For 10 crystals of space group I4/mmm, the mean nearest-neighbour distance and formation energy were calculated with PBE in GPAW and are given in the table. Values of the mean atomic mass derive from the formula rather than from the calculations.

```
crystal        mean atomic mass (u)  mean nearest-neighbour distance (Å)  formation energy (eV/atom)
CsV2P2                        59.35                               2.6422                      -0.539
KFe2As2                       60.13                               2.5623                      -0.285
NiSi2                         38.29                               2.3369                       0.023
Ta2NbC3                       81.81                               2.2217                      -0.657
Li3AuBr4                      67.18                               2.7461                      -1.174
HfBe12                        22.05                               2.1842                      -0.152
LuAu2                        189.64                               2.9707                      -0.861
Ti2TaNbAl4Ru8                 80.38                               2.6538                      -0.711
BaC2                          53.78                               1.8406                      -0.002
BaRu2P2                       80.28                               2.5556                      -0.937
```

A tendency is seen for the formation energy to be lower in crystals whose mean nearest-neighbour distance is larger. CsV2P2 does not follow this tendency. Compared with BaRu2P2, it has the larger mean nearest-neighbour distance (2.6422 Å against 2.5556 Å), but the higher formation energy (-0.539 eV/atom against -0.937 eV/atom). For Ta2NbC3 and HfBe12, the mean nearest-neighbour distance is almost the same (2.2217 Å, 2.1842 Å), whereas the formation energy is clearly different (-0.657 eV/atom, -0.152 eV/atom). LuAu2 has the largest mean nearest-neighbour distance of the table, 2.9707 Å, and BaC2 the smallest, 1.8406 Å.